## Comparing crystals of space group P4mm that contain oxygen by density and mean nearest-neighbour distance

Using SIESTA 5.4.2 and LDA, we calculated the density and mean nearest-neighbour distance for 8 crystals of space group P4mm that contain oxygen, and the table shows the results. Mean atomic masses need no calculations of this kind, since the formula fixes them.

```
crystal    density (g/cm³)  mean atomic mass (u)  mean nearest-neighbour distance (Å)
SrPbO2               8.117                 81.70                               2.3645
TiSnPb2O6            8.799                 67.70                               2.0690
LiNbO3               4.058                 29.57                               1.9332
KNbO3                4.803                 36.00                               2.1049
GaInO2               6.152                 54.14                               2.0436
BaTi2PbO6            7.364                 53.63                               2.0816
NaNbO3               4.496                 32.78                               2.0412
SrZrO3               5.447                 45.37                               2.1579
```

- The density generally follows the mean atomic mass. Crystals with a higher mean atomic mass mostly show a higher density, even if not all of them do.
- Compare SrPbO2 with TiSnPb2O6. SrPbO2 has a higher mean atomic mass, 81.70 u against 67.70 u, and still its density, at 8.117 g/cm³, is lower than that of TiSnPb2O6, at 8.799 g/cm³.
- Why is SrPbO2 less dense than TiSnPb2O6 when its atoms are heavier? The larger volume per atom, 16.7 Å³ against 12.8 Å³, explains it. Density is simply mean atomic mass divided by volume per atom, and here the volume wins.
- Of all the crystals here, TiSnPb2O6 has the highest density (8.799 g/cm³) and LiNbO3 the lowest (4.058 g/cm³).
- On average, the density is 8.093 g/cm³ for the 3 crystals that contain lead and 4.991 g/cm³ for the others.